Crystals that contain boron: maximum zone-centre phonon frequency without LO shift and minimum optical phonon frequency

This table covers 19 crystals that contain boron. It gives their maximum zone-centre phonon frequency without LO shift and minimum optical phonon frequency, calculated with PET-OMat-S+D3(BJ). The program was UPET. The mass column needs no calculation. The formula fixes it.

```
crystal,structure,"max. phonon at Γ, no LO shift (cm⁻¹)",min. optical phonon at Γ (cm⁻¹),mean atomic mass (u)
InBSbP,P3m1,655.08,64,69.6
InBAsP,R3m,707.84,76,57.9
Al4B3P7,Cm,717.01,104,25.5
In3BN4,Cmc2_1,728.99,74,51.4
LaScB2S6,R-3,827.63,-61,39.8
Al3B3As4P2,Amm2,832.97,-206,39.6
In2BN3,Cmc2_1,846.76,106,47.1
AlB7As8,Imm2,971.32,-236,43.9
AlGaB2N4,Cm,1015.87,188,21.8
AlB5P6,Amm2,1026.52,-195,22.2
Sc2In2BN5,Cm,1121.90,-351,40.0
AlBAsN,Amm2,1306.30,197,31.7
GaBAsN,Amm2,1347.29,156,42.4
B2PN,Amm2,1380.28,-95,16.7
InB6N7,Fmm2,1489.41,-128,19.8
InB7N8,Cmm2,1546.67,-291,18.9
AlB5P3N3,Amm2,1563.80,-263,18.0
InB3N4,Imm2,1612.10,-307,25.4
B4PN3,P-6m2,1632.92,-476,14.5
```

The mean atomic mass and the maximum zone-centre phonon frequency without LO shift tend to move in opposite directions. A higher mean atomic mass usually comes with a lower maximum zone-centre phonon frequency without LO shift. Compare AlB7As8 and Al4B3P7. The mean atomic mass of AlB7As8 is higher: 43.9 u against 25.5 u. But its maximum zone-centre phonon frequency without LO shift is higher: 971.32 cm⁻¹ against 717.01 cm⁻¹. The maximum zone-centre phonon frequency without LO shift ranges from 655.08 cm⁻¹ for InBSbP to 1632.92 cm⁻¹ for B4PN3. Read the negative entries as imaginary frequencies. They show that the structure is not stable in this form.